### Calculated longitudinal speed of sound and lattice parameter c of crystals of space group I-4

Calculations with WC in SIESTA gave the longitudinal speed of sound and lattice parameter c of 6 crystals of space group I-4. These values are collected in the table. Whether all of these crystals can be made is not shown by such calculations. Some have never been more than hypothetical.

| crystal | longitudinal speed of sound (km/s) | c (Å) |
|---|---|---|
| MgHgPb2As4 | 3.2 | 12.48 |
| AlGaAg2Te4 | 3.6 | 12.14 |
| MgHgSn2As4 | 3.8 | 12.07 |
| InTlAg2S4 | 3.8 | 11.60 |
| Al2CuAuSe4 | 4.0 | 11.20 |
| MgCdSi2As4 | 4.9 | 10.89 |

MgCdSi2As4 has the highest longitudinal speed of sound in the table, at 4.9 km/s. MgHgPb2As4 has the lowest, at 3.2 km/s. Crystals with a higher longitudinal speed of sound mostly have a smaller lattice parameter c.